## Mean nearest-neighbour distance and work function of films that contain cobalt

For 17 films that contain cobalt, the table gives the mean nearest-neighbour distance and work function as calculated with PBE in VASP 6.6.1.

```
crystal,crystal structure,film,mean nearest-neighbour distance (Å),work function (eV)
Al6Co2CuIr3(10-10),P-3m1,10.9 Å,2.49,4.544
AlCo(010),C2/m,3.9 Å,2.40,4.495
NaCoO2(11-20),R-3m,8.8 Å,2.00,3.338
Al3In2Co5Cu5(100),–,"7 Å, In at the surface",2.50,4.258
Co3Te4S2(010),–,"9 Å, S at the surface",2.40,5.025
Co3PdSi4(001),–,"9 Å, Pd at the surface",2.33,4.587
CoAs(010),Pnma,7.0 Å,2.29,4.905
CoGe(001),P2_13,9.3 Å,2.36,4.478
CoAuSi2(010),Pmc2_1,18.1 Å,2.33,4.355
CoNiB(010),Ima2,7.5 Å,2.00,4.280
CoPtSeO(11-20),R3m,4.7 Å,2.02,5.019
CoNiSi4(11-20),R-3m,7.6 Å,2.32,4.944
Co2NiB3(100),–,"8 Å, Ni at the surface",1.93,4.522
CoNi2Ge3(010),–,"10 Å, Co at the surface",2.38,4.579
NbCo3(0001),P6_3/mmc,4.1 Å,2.44,4.638
VCoSi(110),half-Heusler,7.7 Å,2.27,4.375
TiCo(110),–,"8 Å, Ti at the surface",2.48,4.087
```

Of all the crystals listed, Al3In2Co5Cu5(100) has the largest mean nearest-neighbour distance (2.50 Å) and Co2NiB3(100) the smallest (1.93 Å). No clear connection between mean nearest-neighbour distance and work function appears among the crystals listed. Similar mean nearest-neighbour distance does not mean similar work function. For NaCoO2(11-20) and CoPtSeO(11-20) the mean nearest-neighbour distance is 2.00 Å and 2.02 Å, the work function 3.338 eV and 5.019 eV.